C-axis phonon-limited electron mobility at 300 K and lattice parameter a for a set of crystals of space group R-3m

For 13 crystals of space group R-3m, the following table gives the c-axis phonon-limited electron mobility at 300 K and lattice parameter a as calculated with PBEsol in Quantum ESPRESSO 7.5. Mobilities combine HSE06 bands (VASP) with GGA electron–phonon couplings (Quantum ESPRESSO).

| crystal | c-axis phonon-limited electron mobility at 300 K (cm²/(V s)) | a (Å) |
|---|---|---|
| YScAl2N4 | 383 | 3.10 |
| NaSbSe2 | 66 | 4.09 |
| GaAgO2 | 352 | 2.99 |
| MgZnSe2 | 172 | 3.79 |
| NaBiS2 | 23 | 4.01 |
| ScAlN2 | 541 | 3.03 |
| Sc4C3 | 31 | 3.73 |
| LiScS2 | 59 | 3.65 |
| NaInO2 | 148 | 3.30 |
| NaYSe2 | 31 | 4.09 |
| KBiS2 | 21 | 4.09 |
| ScAl2GaN4 | 171 | 2.98 |
| RbBiS2 | 22 | 4.12 |

Crystals with a larger lattice parameter a tend to have a lower c-axis phonon-limited electron mobility at 300 K, though the relation is not strict. An exception is YScAl2N4: its lattice parameter a of 3.10 Å is larger than that of ScAl2GaN4 (2.98 Å), while its c-axis phonon-limited electron mobility at 300 K of 383 cm²/(V s) is higher than that of ScAl2GaN4 (171 cm²/(V s)). The 3 crystals that contain aluminium have a mean c-axis phonon-limited electron mobility at 300 K of 365 cm²/(V s), the others a mean of 92 cm²/(V s). In the series NaBiS2 23 cm²/(V s), KBiS2 21 cm²/(V s), RbBiS2 22 cm²/(V s), in which a single element descends its group, the c-axis phonon-limited electron mobility at 300 K changes direction along the way. ScAlN2 has the highest c-axis phonon-limited electron mobility at 300 K in the table, 541 cm²/(V s), and KBiS2 has the lowest, 21 cm²/(V s).